### Formation energy, elastic constant C11 and Young's modulus computed for crystals that contain germanium

For 7 crystals that contain germanium, the table reports the formation energy, elastic constant C11 and Young's modulus, computed at the MACE-MPA-0 level in MACE.

```json
[
  {"crystal": "Ta3MoSi4Ge4 (I4mm)", "formation energy (eV/atom)": -0.274, "C11 (GPa)": 327, "Young's modulus (GPa)": 271.1},
  {"crystal": "Mn2Co2SiGe (P-6m2)", "formation energy (eV/atom)": -0.331, "C11 (GPa)": 328, "Young's modulus (GPa)": 182.5},
  {"crystal": "TaVGe2 (R-3m)", "formation energy (eV/atom)": 0.046, "C11 (GPa)": 220, "Young's modulus (GPa)": 143.6},
  {"crystal": "TiCo4Ge (P-6m2)", "formation energy (eV/atom)": -0.173, "C11 (GPa)": 303, "Young's modulus (GPa)": 135.6},
  {"crystal": "GeTe (rock salt)", "formation energy (eV/atom)": -0.104, "C11 (GPa)": 143, "Young's modulus (GPa)": 79.4},
  {"crystal": "NbGaGeC (P3m1)", "formation energy (eV/atom)": 0.219, "C11 (GPa)": 93, "Young's modulus (GPa)": 46.9},
  {"crystal": "CaSi2Ge2 (P-3m1)", "formation energy (eV/atom)": -0.089, "C11 (GPa)": 69, "Young's modulus (GPa)": 34.8}
]
```

- In general, a higher formation energy is accompanied by a lower elastic constant C11, with some exceptions.
- The tendency does not hold for TaVGe2 and GeTe. Although the formation energy of TaVGe2 is higher (0.046 eV/atom compared with -0.104 eV/atom), its elastic constant C11, 220 GPa, is higher than that of GeTe, 143 GPa.
- The 3 crystals that contain silicon have a mean formation energy of -0.231 eV/atom, compared with -0.003 eV/atom for the others.